This section reports calculated Young's modulus and density for 10 crystals that contain silicon. All values come from r2SCAN calculations carried out in VASP 6.6.1.

```
crystal      structure  Young's modulus (GPa)  density (g/cm³)
WSi2            P6_222                    402            9.984
SiGeSn2O8         Pmmm                    303            6.181
SiGe7            P-43m                    138            4.948
PtSi              Pnma                    201           12.278
CoSiGe          P4/mmm                    163            6.537
Cd2Si2SbAs3         C2                     82            5.111
SiGe3            P-4m2                    141            4.616
CaSi2           P4_332                     70            2.489
Si7Sn            I-42m                    148            3.019
Ca6SiGeO2        Fm-3m                    130            2.963
```

- The Young's modulus and the density broadly rise together: entries whose Young's modulus is higher mostly have a density that is higher too.
- An exception is Si7Sn compared with Cd2Si2SbAs3: although the Young's modulus of Si7Sn is higher (148 GPa against 82 GPa), its density is lower (3.019 g/cm³ against 5.111 g/cm³).
- Of the crystals listed, PtSi has the highest density, at 12.278 g/cm³, and CaSi2 the lowest density, at 2.489 g/cm³.